Let's look at 7 crystals of space group Pmm2. We use MACE with MACE-MPA-0 to calculate their bulk modulus, formation energy and shear modulus, and the table sums them up.

\begin{tabular}{lrrr}
\hline
crystal & bulk modulus (GPa) & formation energy (eV/atom) & shear modulus (GPa) \\
\hline
MnCoNi6 & 185.80 & -0.0382 & 83 \\
FeCo2Pd3 & 172.41 & 0.0049 & 68 \\
TaNb3Sb4 & 148.23 & -0.0792 & 68 \\
Ag3Pd3Sn2 & 91.11 & -0.2547 & 24 \\
NaAgGeO3 & 56.09 & -1.3492 & 22 \\
CsTiSeO & 32.88 & -1.6149 & 8 \\
RbLaSeO & 30.01 & -2.0809 & 12 \\
\hline
\end{tabular}

Formation energy and bulk modulus tend to move together here: a higher formation energy usually comes with a higher bulk modulus. FeCo2Pd3 breaks this: its formation energy is 0.0049 eV/atom against -0.0382 eV/atom for MnCoNi6, so it has the higher formation energy, yet its bulk modulus of 172.41 GPa is lower than the 185.80 GPa of MnCoNi6. Among these crystals, 3 contain oxygen. Their formation energy averages -1.6817 eV/atom, compared with -0.0918 eV/atom for the others.